Below are change in volume per atom and substitution energy for 9 point defects in crystals that contain antimony. All numbers come from our own PET-MAD-S 1.6+D3(BJ) calculations in UPET.

| crystal | crystal structure | defect | change in volume (%) | substitution energy (eV) |
|---|---|---|---|---|
| Ga5SbAs4 | R3m | Al-doped, cell of 30 atoms | 0.00 | -0.3 |
| CsRbAgSbCl6 | F-43m | Ge-doped, cell of 40 atoms | -1.62 | 0.1 |
| Ga2SbP | P-4m2 | Te-doped, cell of 32 atoms | 2.64 | 0.2 |
| GaIn4Sb3As2 | Cm | Zn-doped, cell of 30 atoms | -1.83 | 0.3 |
| Al4Sb3As | P-43m | Zn-doped, cell of 32 atoms | -0.27 | 0.5 |
| BiSb3Te6 | R3m | As-doped, cell of 30 atoms | -1.82 | 0.6 |
| SbI3 | R-3 | As-doped, cell of 32 atoms | -1.20 | 0.7 |
| RuSb2 | Pnnm | Pb-doped, cell of 24 atoms | 0.58 | 0.9 |
| InAlSb2 | P-4m2 | Sn-doped, cell of 32 atoms | 0.13 | 1.0 |

We find no clear link between the substitution energy and the change in volume per atom for these crystals. For the change in volume per atom, Te-doped Ga2SbP leads the table with 2.64 %, and Zn-doped GaIn4Sb3As2 comes last with -1.83 %.

The defects are neutral, and their energies refer to atoms exchanged with the pure elements.